We calculated the density and mean nearest-neighbour distance of 14 crystals of two elements with PBEsol+U in VASP. The results are collected in the table below. The mean atomic mass follows from the chemical formula alone, so it is not a calculated result.

```
crystal           density (g/cm³)  mean nearest-neighbour distance (Å)  mean atomic mass (u)
GeO2 (Fd-3m)                 2.67                                 1.74                    35
ZnO (wurtzite)               6.05                                 1.93                    41
MoO2 (rutile)                6.46                                 1.95                    43
SnO2 (rutile)                6.82                                 2.07                    50
ZrO2 (fluorite)              6.29                                 2.19                    41
AuCl (wurtzite)              8.95                                 2.31                   116
HgS (wurtzite)               7.57                                 2.55                   116
LiAg (CsCl type)             6.40                                 2.68                    57
CdAg (CsCl type)            10.06                                 2.87                   110
ScAg (CsCl type)             6.54                                 2.93                    76
GdCu (CsCl type)             8.85                                 3.00                   110
LiGd (CsCl type)             5.41                                 3.20                    82
SrLa (Cmmm)                  4.55                                 3.72                   113
SrEu (Cmmm)                  4.17                                 3.96                   120
```

Of all crystals in the table, SrEu has the largest mean nearest-neighbour distance and GeO2 the smallest. The table shows a tendency for the mean nearest-neighbour distance to increase with the mean atomic mass. Some crystals do not fit this tendency. The tendency does not hold for AuCl and LiGd. For AuCl, the mean atomic mass is 116 u and the mean nearest-neighbour distance is 2.31 Å. For LiGd, they are 82 u and 3.20 Å. So AuCl has the higher mean atomic mass but the smaller mean nearest-neighbour distance.